Using PBE in SIESTA, the volume per atom, density of states near the Fermi level and formation energy were calculated for 10 crystals that contain niobium, and the results are tabulated below.

```
crystal    structure  volume per atom (Å³)  DOS within 0.2 eV of the Fermi level (states/eV per atom)  formation energy (eV/atom)
NbCu2Ir       P4/mmm                14.210                                                        1.0                      -0.036
Hf2Nb3CN4       Immm                11.409                                                        0.4                      -1.345
NbVWSi6         I4mm                13.826                                                        0.3                      -0.412
Zr2TiNbN4       Cmmm                11.283                                                        0.4                      -1.737
NbS2        I4_1/amd                19.387                                                        0.4                      -0.972
ZrNbSi4         F222                15.652                                                        0.2                      -0.558
Nb3Os          Pm-3n                17.263                                                        0.7                      -0.268
Ti2NbCN2        Imm2                10.283                                                        0.4                      -1.453
TaNb2P3        P-6m2                16.053                                                        0.2                      -1.008
Ti2Nb3CN4       Immm                10.513                                                        0.4                      -1.357
```

- On the whole, the volume per atom rises with the formation energy.
- Compare NbCu2Ir with NbS2: the formation energy is -0.036 eV/atom against -0.972 eV/atom, so higher for NbCu2Ir, while the volume per atom of NbCu2Ir is smaller, 14.210 Å³ against 19.387 Å³.
- Similarly, NbVWSi6 has a higher formation energy than TaNb2P3, at -0.412 eV/atom compared with -1.008 eV/atom, while its volume per atom is smaller, at 13.826 Å³ compared with 16.053 Å³.
- The highest formation energy belongs to NbCu2Ir and the lowest formation energy to Zr2TiNbN4.
- Splitting the table, the 4 crystals that contain nitrogen give a mean formation energy of -1.473 eV/atom, and the rest give -0.542 eV/atom.